Table of maximum atomic spin moment and maximum gap near the Fermi level for titanium vacancies

Listed here are the maximum atomic spin moment and maximum gap near the Fermi level of 9 titanium vacancies, each value calculated with HSE06 in the unnamed code. For the structures I relied on a prior relaxation with PBEsol.

```
crystal	crystal structure	defect	max. spin moment of an atom (μB)	max. gap near the Fermi level (eV)
Ti2Pt2SiGe	P-4m2	Ti vacancy (site 1 of 2), −0.75% biaxial strain in the (001) plane, cell of 47 atoms	0.131	0.540
SrTiO3	P6_3/mmc	Ti vacancy (site 1 of 2), cell of 29 atoms	0.487	3.041
BaTiO3	P4mm	Ti vacancy, cell of 39 atoms	0.571	2.354
HfTiPb2O6	P4mm	Ti vacancy, cell of 39 atoms	0.619	2.384
BaSrTi2O6	Pmm2	Ti vacancy, cell of 29 atoms	0.655	1.789
Ba2ZrTiO6	Pmm2	Ti vacancy, cell of 39 atoms	0.758	2.389
ZrTiO4	P2/c	Ti vacancy, cell of 35 atoms	0.783	2.199
HfTiO4	P2_1	Ti vacancy, cell of 23 atoms	0.864	1.797
KLaTi2O6	Amm2	Ti vacancy, cell of 39 atoms	0.916	1.333
```

Sorting the crystals by maximum gap near the Fermi level does not bring their maximum atomic spin moment into any recognisable order. In this table the largest maximum gap near the Fermi level belongs to the Ti vacancy in SrTiO3, with 3.041 eV, and the smallest maximum gap near the Fermi level to the Ti vacancy in Ti2Pt2SiGe, with 0.540 eV.